# Crystals that contain aluminium: net spin moment per atom, degree of spin polarisation near the Fermi level, formation energy and density of states near the Fermi level

Using VASP 6.6.1 with PBEsol, we computed the net spin moment per atom, degree of spin polarisation near the Fermi level, formation energy and density of states near the Fermi level of 12 crystals that contain aluminium. The table gives the values.

```
crystal	structure	net moment per atom (μB)	degree of spin polarisation (%)	formation energy (eV/atom)	DOS within 0.2 eV of the Fermi level (states/eV per atom)
ScTiAl2O6	P-3m1	0.10	99.7	-3.17	0.2
LaTiAl2O6	Imm2	0.10	99.9	-3.10	0.2
Ti4CrAlN2	P-6m2	0.29	5.7	-1.06	0.7
TiAlCoRh	Pmmm	0.15	21.5	-0.73	0.7
Mn3AlN	Pm-3m	0.55	25.9	-0.50	0.6
Al2Co3Pt3	Fmmm	0.59	72.8	-0.46	1.1
Sc2AlCo	P4/mmm	0.13	15.3	-0.42	0.5
Mn3AlNi4	Im-3m	1.59	44.0	-0.14	0.8
AlCo3Ni4	P2/m	0.74	67.2	-0.14	1.2
MnAl2B6	C2/m	0.22	14.5	-0.13	0.3
Al7Co	P-6m2	0.04	10.2	-0.06	0.4
Mn2AlCu	Pmmm	1.34	33.2	0.01	0.8
```

There was a general trend in the table for the net spin moment per atom to be larger when the density of states near the Fermi level was higher. Sc2AlCo and MnAl2B6 went against the tendency. The density of states near the Fermi level was higher for Sc2AlCo (0.5 states/eV per atom) than for MnAl2B6 (0.3 states/eV per atom), while the net spin moment per atom of Sc2AlCo (0.13 μB) was smaller than that of MnAl2B6 (0.22 μB).